### Computed effective electron mass, lattice parameter a and band gap for crystals of space group P2/m

For 6 crystals of space group P2/m, the effective electron mass, lattice parameter a and band gap were calculated with WC using SIESTA 5.4.2, and the results are collected in the table below.

| crystal | electron mass (mₑ) | a (Å) | band gap (eV) |
|---|---|---|---|
| Li7AgO4 | 0.675 | 4.6940 | 2.0 |
| YAl2InN4 | 0.301 | 5.3722 | 1.2 |
| ScCdS2Cl | 0.273 | 3.9936 | 1.0 |
| YSc2InN4 | 0.266 | 5.6385 | 0.7 |
| AlCdS2Cl | 0.235 | 4.2741 | 1.2 |
| InCdS2Cl | 0.183 | 4.1407 | 0.7 |

Crystals with a larger effective electron mass tend to have a larger band gap as well, although the relation is not strict. Compared with AlCdS2Cl, ScCdS2Cl has the larger effective electron mass (0.273 mₑ against 0.235 mₑ) and nevertheless the smaller band gap (1.0 eV against 1.2 eV), contrary to the tendency.